The following values of distance to the site's neighbours and change in volume per atom were obtained by calculation for 11 point defects in crystals that contain silicon. All calculations used CHGNet 0.3.0 as implemented in the chgnet package.

| crystal | crystal structure | defect | mean distance to neighbours (Å) | change in volume (%) |
|---|---|---|---|---|
| SiGe | Amm2 | 25% Sb, +1.5% biaxial strain in the (10-10) plane | 2.6544 | 6.2 |
| Si3N4 | I-43d | Hf-doped, cell of 28 atoms | 2.0368 | 4.5 |
| Si7Ge | Cm | 14.3% Al | 2.4799 | 3.3 |
| TaSiC2 | P3m1 | 16.7% Al | 1.9893 | 1.3 |
| Co3NiSi8 | Pm-3m | 6.25% As | 2.3912 | 1.2 |
| SiC | wurtzite | B-doped, cell of 36 atoms | 1.9532 | 0.9 |
| Hf3Si2 | P4/mbm | 16.7% Zr | 2.7914 | 0.8 |
| LuScSi2O7 | C2 | Al-doped, cell of 44 atoms | 1.7621 | 0.8 |
| Si4Ge | R3m | 16.7% Ga | 2.4545 | 0.2 |
| Si13Ge | R3m | P-doped, cell of 42 atoms | 2.3576 | -0.3 |
| Si | diamond | 6.25% C | 2.0407 | -7.8 |

The largest distance to the site's neighbours in the table is that of Hf3Si2 with 16.7% Zr, at 2.7914 Å, and the smallest is that of Al-doped LuScSi2O7, at 1.7621 Å. No clear connection between the distance to the site's neighbours and the change in volume per atom is apparent in these data. The distance to the site's neighbours of Hf-doped Si3N4 is 2.0368 Å and that of Si with 6.25% C is 2.0407 Å, almost equal. Their change in volume per atom, however, differs clearly: 4.5 % against -7.8 %.